For 11 crystals of space group C2/c, the band gaps were calculated with GPAW at the WC level. The results are given in the table. The geometries used were obtained from a preceding relaxation with PBE. The mean atomic mass was determined from the formula of each crystal, not from the calculations.

```
crystal    band gap (eV)  mean atomic mass (u)
Li2HfO3              4.3                 40.06
Zr3HfO8              4.1                 48.35
Si2GeO6              3.3                 24.98
Li2TiO3              3.1                 18.29
Si2SnO6              3.0                 30.10
K3GaP2               1.2                 41.49
Cs3GaP2              1.1                 88.40
Sc3AlInN5            1.0                 34.67
RbFeTe2              0.3                 99.13
Ni4B3                0.0                 38.17
Mg2Zn                0.0                 38.00
```

Averaged over the 5 crystals that contain oxygen, the band gap is 3.6 eV. For the remaining crystals, the average is 0.6 eV. From the values obtained, no clear connection between the mean atomic mass and the band gap is found.